The Debye temperature and Grüneisen parameter in the following table are calculated values. They were obtained with PBEsol in Quantum ESPRESSO for 11 crystals of the CsCl type.

```
crystal,elastic Debye temperature (K),Grüneisen parameter at 300 K
RbI,130,2.2
CsBr,141,2.2
MgHg,153,2.1
RbBr,159,2.2
RbCl,197,2.2
MgAu,229,2.3
ScCu,371,1.6
NbMo,402,1.6
MgRh,403,1.7
AlOs,432,2.0
TiBe,644,1.1
```

With 2.3, the Grüneisen parameter of MgAu is the largest in this table. The Grüneisen parameter of TiBe, 1.1, is the smallest. As a tendency, a crystal with a larger Grüneisen parameter has a lower Debye temperature. Not every pair fits. Take MgAu (Grüneisen parameter 2.3, Debye temperature 229 K) and MgHg (Grüneisen parameter 2.1, Debye temperature 153 K): MgAu has the larger Grüneisen parameter, yet its Debye temperature is higher. AlOs is another exception. Its Grüneisen parameter of 2.0 is larger than the value of 1.6 for ScCu, yet its Debye temperature, 432 K, is higher than that of ScCu (371 K). Among the crystals in the table, 3 contain rubidium. Their mean Grüneisen parameter is 2.2, compared with 1.8 for all others.